Using UPET with PET-OMAD-S, the elastic constant C33 and Poisson's ratio of 8 crystals of space group I-4m2 were calculated, and they are listed in the following table. The mean atomic mass in the table is not a calculated result but follows directly from the formula.

```
crystal    C33 (GPa)  Poisson's ratio  mean atomic mass (u)
Al2InN3        225.5           0.2923                  35.1
Al2InP3        107.2           0.2961                  43.6
AlIn2AsN2      126.5           0.3830                  59.9
ZrNiRuSi2      308.0           0.2949                  61.4
Al2InAs3        88.1           0.2914                  65.6
SrZnCuGe2      120.4           0.2835                  72.4
BaMgAgGe2       91.1           0.2269                  83.0
Al2InSb3        68.1           0.2738                  89.0
```

The Poisson's ratio of AlIn2AsN2, 0.3830, is the highest value in the table, and that of BaMgAgGe2, 0.2269, is the lowest. The mean atomic mass and the Poisson's ratio tend to move in opposite directions: a higher mean atomic mass usually goes with a lower Poisson's ratio. An exception is AlIn2AsN2, whose mean atomic mass of 59.9 u is higher than that of Al2InN3 (35.1 u), while its Poisson's ratio, 0.3830, is higher than that of Al2InN3, 0.2923. The 5 crystals that contain indium have a mean Poisson's ratio of 0.3073, while the others have one of 0.2684.